**Crystals that contain germanium and their formation energy, volume per atom and density of states near the Fermi level**

We calculated the formation energy, volume per atom and density of states near the Fermi level of 11 crystals that contain germanium with PBEsol. The runs were done in GPAW. The table shows the results. Mean atomic mass is fixed by the formula. It is not an output of the calculations.

```
crystal	structure	formation energy (eV/atom)	mean atomic mass (u)	volume per atom (Å³)	DOS within 0.2 eV of the Fermi level (states/eV per atom)
GePb7	P-43m	0.297	190	38.287	0.26
NaLiGe2	Imm2	0.102	44	25.715	0.15
CdRhGe3	I4mm	-0.104	87	18.194	0.36
FeGe	P2_13	-0.203	64	12.250	0.84
V6AlGe	Pm-3	-0.255	51	13.317	1.68
CoNiPd2Ge2	P-6m2	-0.335	79	12.945	0.59
Pd4SiGe	P-6m2	-0.497	88	14.276	0.48
TiSiGe	F222	-0.572	50	14.676	0.36
BaAl2AuGe	I4mm	-0.588	92	21.966	0.30
Ti2TaPd3Ge3	Amm2	-0.648	90	15.357	0.51
Ti3Nb3SiGe2	P-62m	-0.660	66	15.886	0.78
```

The density of states near the Fermi level and the volume per atom tend to move in opposite directions. A higher density of states near the Fermi level mostly goes with a smaller volume per atom. Compare Ti3Nb3SiGe2 and Pd4SiGe. Ti3Nb3SiGe2 has a higher density of states near the Fermi level, 0.78 states/eV per atom against 0.48 states/eV per atom. Yet its volume per atom is larger, 15.886 Å³ against 14.276 Å³. The volume per atom ranges from 12.250 Å³ for FeGe to 38.287 Å³ for GePb7.